**Calculated electron affinity and band gap of sheets that contain selenium**

Below are calculated values of electron affinity and band gap for 11 sheets that contain selenium. All calculations used PBE0@PBE in GPAW 26.7.0. The crystal structures were relaxed beforehand with a different method, PBE+D3(BJ).

| crystal | form | electron affinity (eV) | band gap (eV) |
|---|---|---|---|
| Ga3TeSe2 | single layer | 3.2 | 3.2 |
| Hf2Se3S | 3 layers | 4.5 | 1.9 |
| ZrHfSe4 | single layer | 4.4 | 1.8 |
| Bi2TeSe2 | parallel, Se over Se | 4.3 | 2.0 |
| HfSe2 | parallel, Se over Se | 4.4 | 1.9 |
| Zr2HfSe6 | 2 layers | 4.5 | 1.8 |
| ZrHfSe2S2 | single layer | 4.5 | 2.1 |
| HfSn2Se6 | single layer | 5.0 | 1.7 |
| Hf2SnSe3S3 | 2 layers | 4.9 | 1.8 |
| WSeS | single layer | 2.9 | 3.0 |
| PtSnSe2S2 | 2 layers | 4.3 | 2.2 |

Most crystals with a larger electron affinity show a smaller band gap. Hf2Se3S departs from the tendency relative to ZrHfSe4: a larger electron affinity (4.5 eV against 4.4 eV) with a larger band gap (1.9 eV against 1.8 eV).

ZrHfSe2S2 also runs against the tendency. Its electron affinity is larger than that of HfSe2 (4.5 eV against 4.4 eV), yet its band gap is larger than that of HfSe2 (2.1 eV against 1.9 eV). HfSn2Se6 has the largest electron affinity in the table, 5.0 eV, and WSeS the smallest, 2.9 eV. The 7 crystals that contain hafnium have a mean electron affinity of 4.6 eV. The others average 3.7 eV.